Computed mean nearest-neighbour distance, Poisson's ratio, bulk modulus and band gap across crystals of space group Amm2

All 13 crystals of space group Amm2 in the table were run with r2SCAN in VASP, and the columns give mean nearest-neighbour distance, Poisson's ratio, bulk modulus and band gap.

```
crystal   mean nearest-neighbour distance (Å)  Poisson's ratio  bulk modulus (GPa)  band gap (eV)
AlB3As4                                 2.132           0.1911               112.4            0.7
In4SbP3                                 2.593           0.2850                59.8            0.0
Si5Ge2Sn                                2.400           0.2144                80.9            0.4
Si5Sn3                                  2.474           0.2422                69.3            0.0
AlB3N4                                  1.601           0.2114               314.0            3.8
AlB3Sb4                                 2.341           0.2061                83.0            0.2
Cd4Te3Se                                2.752           0.3501                43.0            0.8
GaIn3Sb4                                2.754           0.2760                45.3            0.0
ZrPN3                                   1.730           0.3384               174.5            1.0
Si7C                                    2.143           0.2117               106.3            0.0
TiPN3                                   1.694           0.3506               190.7            0.9
Ga4As3P                                 2.409           0.2311                76.3            1.2
AlIn3O4                                 2.010           0.3666               100.0            1.8
```

For Cd4Te3Se the bulk modulus is 43.0 GPa, the lowest in the set, whereas AlB3N4 reaches 314.0 GPa, the highest. By and large, the mean nearest-neighbour distance is smaller for crystals whose bulk modulus is higher.

Against the tendency, AlB3As4 and AlIn3O4 stand the other way round in mean nearest-neighbour distance: AlB3As4 has the higher bulk modulus (112.4 GPa vs. 100.0 GPa), but a mean nearest-neighbour distance of 2.132 Å, which is larger than 2.010 Å. If you take the 3 crystals that contain nitrogen, their bulk modulus averages 226.4 GPa, while the rest come to 77.6 GPa.